The table below lists elastic constant C13, mean nearest-neighbour distance, longitudinal speed of sound and lattice parameter c for 10 crystals of space group P4/mbm. All values were calculated with PBEsol in VASP 6.6.1.

```
crystal   C13 (GPa)  mean nearest-neighbour distance (Å)  longitudinal speed of sound (km/s)  c (Å)
Ta3Be2          150                                2.358                                 5.0   3.31
Ta3Ga2          141                                2.547                                 5.1   3.47
TiTa2Si2        136                                2.498                                 6.2   3.48
Ti2RuSi2        126                                2.444                                 7.5   3.78
Ti2PtSi2        125                                2.441                                 6.4   3.79
Ti2IrSi2        109                                2.452                                 6.7   3.87
Ti2TaSi2        108                                2.492                                 6.8   3.36
Zr2TiSi2        102                                2.579                                 7.1   3.71
LiTaO3           51                                2.051                                 6.6   3.92
Cs2IF             6                                3.109                                 2.2   4.15
```

Ta3Be2 shows the highest elastic constant C13 in the table, at 150 GPa, while Cs2IF shows the lowest, at 6 GPa. Crystals with a larger lattice parameter c tend to have a lower elastic constant C13. Compare Ti2RuSi2 and Ti2TaSi2: the lattice parameter c is larger for Ti2RuSi2 (3.78 Å against 3.36 Å), while the elastic constant C13 of Ti2RuSi2 is higher (126 GPa against 108 GPa).